## A look at the ionisation energy, minimum direct gap and electron affinity of films with (111) faces that contain tin

Here are 7 films with (111) faces that contain tin, each with its ionisation energy, minimum direct gap and electron affinity. None of these numbers is measured. They come from r2SCAN calculations that I ran in VASP 6.6.1.

```
crystal        crystal structure             film  ionisation energy (eV)  minimum direct gap (eV)  electron affinity (eV)
Cs2SnI6(111)               Fm-3m           20.0 Å                    5.90                      0.6                   5.284
Rb2SnBr6(111)              Fm-3m           12.3 Å                    6.64                      1.9                   4.717
Cs2SnBr6(111)              Fm-3m           12.5 Å                    6.56                      2.0                   4.517
Sn(111)                  diamond  7.6 Å, H-capped                    4.81                      0.5                   4.307
Rb2SnCl6(111)              Fm-3m            5.8 Å                    7.25                      3.5                   3.780
Cs2SnCl6(111)              Fm-3m           11.9 Å                    7.12                      3.4                   3.747
Mg2Sn(111)          antifluorite            7.9 Å                    3.58                      1.6                   2.841
```

If I sort the table by minimum direct gap, Rb2SnCl6(111) comes out on top at 3.5 eV and Sn(111) at the bottom at 0.5 eV. Crystals with a larger minimum direct gap mostly turn out to have a higher ionisation energy as well. The tendency does not hold for Cs2SnBr6(111) compared with Rb2SnBr6(111). Although the minimum direct gap of Cs2SnBr6(111) is larger (2.0 eV against 1.9 eV), its ionisation energy, 6.56 eV, is lower than the 6.64 eV of Rb2SnBr6(111).